The table below gathers 9 crystals of space group F-43m and gives their Young's modulus, volume per atom, Debye temperature and maximum zone-centre phonon frequency without LO shift, all calculated with rigid-ion Morse in LAMMPS 22 Jul 2025.

\begin{tabular}{lrrrr}
\hline
crystal & Young's modulus (GPa) & volume per atom (Å³) & elastic Debye temperature (K) & max. phonon at Γ, no LO shift (cm⁻¹) \\
\hline
SiGeO4 & 110.9 & 18.863 & 518.3 & 1112 \\
ZrSiO4 & 51.4 & 24.375 & 343.6 & 1073 \\
TiSiO4 & 93.4 & 20.018 & 519.8 & 1058 \\
GeSnO4 & 57.1 & 24.675 & 309.0 & 1013 \\
MgZnAl4O8 & 222.6 & 9.356 & 713.2 & 951 \\
Zn4SiSnO8 & 139.5 & 10.473 & 446.4 & 918 \\
ZnCr4CoO8 & 202.5 & 10.483 & 584.5 & 836 \\
BaSrTiSnO6 & 228.6 & 13.079 & 537.4 & 833 \\
MgSc4ZnO8 & 190.1 & 11.925 & 625.0 & 740 \\
\hline
\end{tabular}

- There is a general trend linking the two properties. Crystals whose Young's modulus is higher mostly have a maximum zone-centre phonon frequency without LO shift that is lower.
- The comparison between SiGeO4 and GeSnO4 breaks the pattern. The Young's modulus is 110.9 GPa for SiGeO4 and 57.1 GPa for GeSnO4, but the maximum zone-centre phonon frequency without LO shift of SiGeO4, 1112 cm⁻¹, is higher than the 1013 cm⁻¹ found for GeSnO4.
- A second exception involves MgZnAl4O8 and MgSc4ZnO8: MgZnAl4O8 has the higher Young's modulus, 222.6 GPa against 190.1 GPa, yet its maximum zone-centre phonon frequency without LO shift is higher, at 951 cm⁻¹ compared with 740 cm⁻¹ for MgSc4ZnO8.
- Among the 4 entries that contain silicon, the mean maximum zone-centre phonon frequency without LO shift is 1040 cm⁻¹, while for the others it is 875 cm⁻¹.
- The maximum zone-centre phonon frequency without LO shift spans a range from 740 cm⁻¹ for MgSc4ZnO8 up to 1112 cm⁻¹ for SiGeO4.